We calculate ionisation energy, band gap, layer spacing and electron affinity for 8 sheets that contain antimony with r2SCAN+rVV10, running VASP, and list the results below.

| crystal | ionisation energy (eV) | band gap (eV) | layer spacing (Å) | electron affinity (eV) |
|---|---|---|---|---|
| Sb4Te3Se3 | 5.062 | 0.3 | 10.1718 | 4.74 |
| Ge2Sb2Se5 | 5.038 | 0.4 | 16.1869 | 4.61 |
| GeSnSb4Te8 | 4.727 | 0.5 | 13.9109 | 4.25 |
| SnSb2Te4 | 4.777 | 0.5 | 14.0878 | 4.23 |
| Ge2Sb2S5 | 5.416 | 0.6 | 15.5522 | 4.79 |
| PbSb2Te4 | 4.918 | 0.6 | 14.1866 | 4.29 |
| Sb4Se3S3 | 5.681 | 0.8 | 9.5522 | 4.93 |
| BiSbTeSe2 | 5.620 | 0.9 | 9.9387 | 4.71 |

The table shows the ionisation energy mostly following the electron affinity: larger electron affinity, higher ionisation energy. Not every pair follows the pattern. For Sb4Te3Se3 and BiSbTeSe2, the electron affinities are 4.74 eV and 4.71 eV, so Sb4Te3Se3 has the larger electron affinity, yet the ionisation energies are 5.062 eV and 5.620 eV, and the ionisation energy of Sb4Te3Se3 is the lower one. Mean ionisation energy: 5.350 eV for the 4 crystals that contain selenium, 4.960 eV for all others.